### Crystals of space group I-4m2: elastic constant C11, maximum zone-centre phonon frequency without LO shift and Debye temperature

Calculations with PBEsol in VASP give the elastic constant C11, maximum zone-centre phonon frequency without LO shift and Debye temperature of the 15 crystals of space group I-4m2 listed here.

```
crystal     C11 (GPa)  max. phonon at Γ, no LO shift (cm⁻¹)  elastic Debye temperature (K)
AlIn2Sb2As      87.90                                 315.7                          232.1
AlIn2N3        272.04                                 645.3                          467.6
Cd2HgSeS2       85.90                                 273.5                          185.4
In2CuAsS2      114.93                                 302.1                          257.4
Si3Ge5Sn2      132.57                                 378.8                          345.3
AlB2Sb3        161.39                                 562.0                          368.2
Cd2HgSe3        77.47                                 182.7                          167.5
Hf2SiSnO8      329.02                                 943.0                          447.8
Y2ScInN4       321.98                                 478.2                          584.9
Ga2InP3        144.62                                 356.9                          373.9
Ga2BSbAs2      130.65                                 550.4                          331.4
WMoC           712.42                                 765.8                          544.0
Ga2CuSbS2      117.49                                 316.5                          293.7
NbMnO4         332.66                                 604.3                          473.1
ZnCd2S3        100.60                                 304.1                          251.5
```

The elastic constant C11 ranges from 77.47 GPa for Cd2HgSe3 to 712.42 GPa for WMoC. The Debye temperature generally follows the elastic constant C11. A higher elastic constant C11 usually comes with a higher Debye temperature, though not in every case. NbMnO4 and Y2ScInN4 go against this tendency. The elastic constant C11 of NbMnO4 is higher (332.66 GPa against 321.98 GPa), while its Debye temperature is lower: 473.1 K against 584.9 K. Taking the 3 crystals that contain cadmium as a group, their mean elastic constant C11 is 87.99 GPa. The remaining crystals average 238.14 GPa.